The table lists 7 films with (11-20) faces. For each, the electron affinity, ionisation energy and minimum direct gap come from PBEsol+D3 calculations run in SIESTA. The crystal structures had been relaxed with PBEsol before these calculations.

```
crystal           crystal structure   film  electron affinity (eV)  ionisation energy (eV)  minimum direct gap (eV)
CsLuS2(11-20)              P6_3/mmc  5.9 Å                   1.730                     3.5                     1.80
Mg3P2(11-20)                  P-3m1  8.3 Å                   3.255                     4.2                     0.97
GaIn3N4(11-20)                  R3m  8.6 Å                   4.566                     5.1                     0.52
AlGa2As2P(11-20)               P3m1  7.9 Å                   4.111                     5.2                     1.42
Ga5As3P2(11-20)                 R3m  3.9 Å                   3.580                     5.3                     1.96
GaAlN2(11-20)                  P3m1  9.4 Å                   3.431                     5.8                     2.39
LiAlS2(11-20)                  P3m1  5.6 Å                   3.323                     6.2                     2.85
```

The minimum direct gap is largest for LiAlS2(11-20) (2.85 eV) and smallest for GaIn3N4(11-20) (0.52 eV). On the whole, the ionisation energy is higher where the minimum direct gap is larger. Compare CsLuS2(11-20) with GaIn3N4(11-20): minimum direct gap 1.80 eV against 0.52 eV, ionisation energy 3.5 eV against 5.1 eV. The minimum direct gap of CsLuS2(11-20) is larger, and still its ionisation energy is lower. Of the crystals, 3 contain aluminium. Their mean minimum direct gap is 2.22 eV, that of the others 1.31 eV.